The following table gives the density, mean nearest-neighbour distance and formation energy of 15 crystals of two elements, as calculated with PET-OMAD-S in UPET. Unlike the other columns, the mean atomic mass was derived from the formula of each crystal rather than calculated.

\begin{tabular}{lrrrrr}
\hline
crystal & structure & density (g/cm³) & mean atomic mass (u) & mean nearest-neighbour distance (Å) & formation energy (eV/atom) \\
\hline
LiMg & CsCl type & 1.3 & 15.6 & 2.95 & -0.057 \\
K3Ba & Fm-3m & 1.5 & 63.7 & 4.50 & 0.085 \\
Mg7Al & P-6m2 & 1.9 & 24.6 & 3.10 & 0.017 \\
CsCl & rock salt & 3.4 & 84.2 & 3.44 & -2.010 \\
MgSe & rock salt & 4.2 & 51.6 & 2.72 & -1.265 \\
MgCu & P4mm & 4.7 & 43.9 & 2.62 & -0.041 \\
Al2Cd & I4/mmm & 5.1 & 55.5 & 2.87 & 0.094 \\
AgP2 & P2\_1/c & 5.1 & 56.6 & 2.28 & -0.028 \\
InSi & rock salt & 5.5 & 71.5 & 2.78 & 0.376 \\
NbSi2 & P6\_422 & 5.7 & 49.7 & 2.57 & -0.657 \\
MgNb3 & Fm-3m & 7.1 & 75.8 & 2.85 & 0.240 \\
TiAg & P-3m1 & 7.8 & 77.9 & 2.82 & 0.016 \\
PtSn2 & fluorite & 10.7 & 144.2 & 2.79 & -0.479 \\
LuHg & CsCl type & 13.5 & 187.8 & 3.11 & -0.572 \\
AgAu & P4/mmm & 15.1 & 152.4 & 2.85 & -0.058 \\
\hline
\end{tabular}

The density ranged from 1.3 g/cm³ for LiMg to 15.1 g/cm³ for AgAu. The mean atomic mass and the density tended to rise together: where the mean atomic mass was higher, the density was usually higher as well. A comparison of CsCl and NbSi2 gave a contrary result: CsCl had a higher mean atomic mass (84.2 u, against 49.7 u for NbSi2), but its density was lower (3.4 g/cm³, against 5.7 g/cm³). Because the volume per atom of CsCl (40.87 Å³) exceeded that of NbSi2 (14.40 Å³), CsCl had the lower density in spite of its heavier atoms. K3Ba and MgCu also departed from the tendency: the mean atomic mass of K3Ba was higher (63.7 u compared with 43.9 u), but its density (1.5 g/cm³) was lower than the density of MgCu (4.7 g/cm³). The lower density of K3Ba despite its heavier atoms followed from their larger volume per atom: 70.03 Å³ for K3Ba and 15.51 Å³ for MgCu. A mean density of 9.3 g/cm³ was found for the 3 crystals that contain silver, and one of 5.4 g/cm³ for the rest.